Crystals that contain aluminium: effective hole mass and formation energy

The effective hole mass and formation energy given here for 8 crystals that contain aluminium are computed values. They come from PBE calculations carried out with VASP 6.6.1. The mean atomic mass is not a calculated result. It follows directly from the chemical formula.

```json
[
  {"crystal": "Al2GaIn2As5", "structure": "Cm", "mean atomic mass (u)": 73, "hole mass (mₑ)": 0.08, "formation energy (eV/atom)": -0.35},
  {"crystal": "Al6Sb2AsP3", "structure": "C2", "mean atomic mass (u)": 48, "hole mass (mₑ)": 0.28, "formation energy (eV/atom)": -0.39},
  {"crystal": "Al5GaInAs6P", "structure": "Cm", "mean atomic mass (u)": 57, "hole mass (mₑ)": 0.21, "formation energy (eV/atom)": -0.44},
  {"crystal": "YScAl2In4N8", "structure": "Fmm2", "mean atomic mass (u)": 47, "hole mass (mₑ)": 0.54, "formation energy (eV/atom)": -0.46},
  {"crystal": "Sc2AlInO6", "structure": "Cm", "mean atomic mass (u)": 33, "hole mass (mₑ)": 2.46, "formation energy (eV/atom)": -2.82},
  {"crystal": "AlBBi2O6", "structure": "P4/mmm", "mean atomic mass (u)": 55, "hole mass (mₑ)": 1.18, "formation energy (eV/atom)": -1.52},
  {"crystal": "YScAlN3", "structure": "P2_1", "mean atomic mass (u)": 34, "hole mass (mₑ)": 1.21, "formation energy (eV/atom)": -1.52},
  {"crystal": "Al2SbAs", "structure": "Pmm2", "mean atomic mass (u)": 63, "hole mass (mₑ)": 0.29, "formation energy (eV/atom)": -0.30}
]
```

The effective hole mass of Sc2AlInO6 is the largest in this set, at 2.46 mₑ. At the other end, Al2GaIn2As5 has an effective hole mass of 0.08 mₑ. There is an inverse tendency between effective hole mass and mean atomic mass. Crystals with a larger effective hole mass mostly show a lower mean atomic mass. AlBBi2O6 and Al6Sb2AsP3 run against this trend. AlBBi2O6 has the larger effective hole mass (1.18 mₑ against 0.28 mₑ). Yet its mean atomic mass is higher, at 55 u against 48 u. Of the crystals listed, 4 contain arsenic. These have a mean effective hole mass of 0.21 mₑ, compared with 1.35 mₑ for the remainder.